Each row is one of 10 films that contain indium. The columns hold the mean nearest-neighbour distance and surface energy. We calculated them in UPET with PET-OMat-S.

| crystal | crystal structure | film | mean nearest-neighbour distance (Å) | surface energy (J/m²) |
|---|---|---|---|---|
| MgIn3(111) | Cu3Au type | 8.0 Å | 3.251 | 0.337 |
| Al3In(110) | Pmmm | 9.6 Å | 2.894 | 0.497 |
| Lu2InPd2(100) | P4/mbm | 11.3 Å | 2.835 | 1.170 |
| LuInCu2(110) | Heusler | 7.0 Å | 2.774 | 1.164 |
| Al2GaIn2Sb5(11-20) | R3m | 4.5 Å | 2.704 | 0.357 |
| InAs(110) | zinc blende | 8.6 Å | 2.663 | 0.444 |
| Al2Ga2InAs5(11-20) | R3m | 6.1 Å | 2.489 | 0.591 |
| ScInN2(010) | C2/m | 8.1 Å | 2.184 | 1.986 |
| Ga2InN3(100) | Cmc2_1 | 15.0 Å | 1.972 | 1.515 |
| GaInN2(100) | Pmn2_1 | 6.8 Å | 1.959 | 1.255 |

Crystals with a higher surface energy tend to have a smaller mean nearest-neighbour distance. Compare Lu2InPd2(100) with InAs(110). The surface energy is 1.170 J/m² for Lu2InPd2(100) and 0.444 J/m² for InAs(110). By the tendency, you would expect the opposite of what we find: the mean nearest-neighbour distance of Lu2InPd2(100) is larger, 2.835 Å against 2.663 Å. The 3 crystals that contain nitrogen have a mean surface energy of 1.585 J/m². For the others the mean is 0.651 J/m². The surface energy spans a range from 0.337 J/m² for MgIn3(111) to 1.986 J/m² for ScInN2(010).